This table contains 16 crystals of space group R3m together with their formation energy and maximum zone-centre phonon frequency without LO shift. None of the values were taken from elsewhere, since I calculated all of them with MACE-MPA-0 in MACE.

```
crystal	formation energy (eV/atom)	max. phonon at Γ, no LO shift (cm⁻¹)
Zr2Si3Sn2C3	0.39	719.68
CoAgSi2As2	0.10	277.23
Ta2Co9W	-0.18	280.14
Hg6PbTe7	-0.19	125.83
Al3Sb2AsP4	-0.19	402.43
Al3In2Sb2As3	-0.25	334.36
Al4SbAs2N	-0.31	674.43
In4CdAs4O	-0.37	477.29
K2RuBr3Cl3	-1.22	281.11
ZnCdO2	-1.31	516.73
HfTi4Al2N7	-1.56	704.61
CsNbO3	-2.41	646.39
CsKNb2O6	-2.49	822.51
CsLiTa2O6	-2.64	845.24
ZrHfSn2O6	-2.64	734.82
BaCaTi2O6	-3.22	799.03
```

I found the highest formation energy for Zr2Si3Sn2C3, at 0.39 eV/atom, while the lowest belongs to BaCaTi2O6, at -3.22 eV/atom. As far as I can see, the maximum zone-centre phonon frequency without LO shift tends to be lower where the formation energy is higher, with some exceptions.

For Zr2Si3Sn2C3 and K2RuBr3Cl3, the relation is reversed. The formation energy of Zr2Si3Sn2C3 is higher (0.39 eV/atom against -1.22 eV/atom), but its maximum zone-centre phonon frequency without LO shift is higher (719.68 cm⁻¹ against 281.11 cm⁻¹). The mean formation energy is -2.15 eV/atom among the 7 crystals that contain oxygen and -0.38 eV/atom among those that do not.